**Calculated maximum zone-centre phonon frequency without LO shift and volume per atom for crystals of space group Cmmm**

For 10 crystals of space group Cmmm, maximum zone-centre phonon frequency without LO shift and volume per atom were calculated with PBEsol using VASP. The results are listed below.

```
crystal	max. phonon at Γ, no LO shift (cm⁻¹)	volume per atom (Å³)
TiW	241	15.6
AgMo3	255	15.6
Ta3NbC4	684	11.0
HfSiO4	853	10.1
Hf2GeSnO8	781	11.6
Ti3SnO8	776	10.8
AlWS4	436	18.6
AlAuF4	619	14.2
Ta5Mo	203	17.2
Hf3SnO8	680	10.7
```

The table shows a tendency for volume per atom to be smaller where maximum zone-centre phonon frequency without LO shift is higher. Hf2GeSnO8 and Hf3SnO8 run against this tendency. Hf2GeSnO8 has the higher maximum zone-centre phonon frequency without LO shift, 781 cm⁻¹ against 680 cm⁻¹, yet its volume per atom is larger: 11.6 Å³ against 10.7 Å³. The 4 entries that contain oxygen have an average volume per atom of 10.8 Å³, compared with 15.4 Å³ for all other entries.